**Crystals that contain nitrogen: minimum direct gaps**

Here we look at 14 crystals that contain nitrogen. Their minimum direct gaps were calculated in GPAW with LDA, and the table below shows the results. All calculations start from structures that were relaxed with PBEsol in a previous step. The mean atomic mass in the table is not a result of the calculations, since it follows directly from the chemical formula.

\begin{tabular}{lrr}
\hline
crystal & mean atomic mass (u) & minimum direct gap (eV) \\
\hline
AlB2N3 (Cmc2\_1) & 15 & 4.78 \\
LiPN2 (I-42d) & 16 & 4.62 \\
AlBN2 (P-4m2) & 16 & 3.02 \\
Ge2N2O (Cmc2\_1) & 38 & 2.90 \\
Al4Ga3InN8 (Pm) & 34 & 2.25 \\
TiNbNO3 (P2\_1) & 34 & 2.17 \\
ScGaN2 (P-4m2) & 36 & 2.09 \\
Ca2HN (P-3m1) & 24 & 1.76 \\
Hf3Ge3N8 (R3) & 62 & 1.43 \\
Al2InN3 (P3m1) & 35 & 1.20 \\
Li2AgN (P4/mmm) & 34 & 0.77 \\
YSc2InN4 (P2/m) & 44 & 0.70 \\
YSc4InN6 (Pm) & 39 & 0.45 \\
Sn3N4 (P31c) & 59 & 0.30 \\
\hline
\end{tabular}

Of all the crystals here, AlB2N3 has the largest minimum direct gap (4.78 eV), while Sn3N4 has the smallest (0.30 eV). There is a general tendency in the table for the minimum direct gap to decrease as the mean atomic mass increases.

You can see an exception in Ge2N2O and Ca2HN: Ge2N2O has the higher mean atomic mass of the two, 38 u compared with 24 u, and still its minimum direct gap (2.90 eV) is larger than that of Ca2HN (1.76 eV). Grouping the crystals gives the following means for the minimum direct gap: 1.15 eV for the 4 that contain indium, and 2.38 eV for the remainder.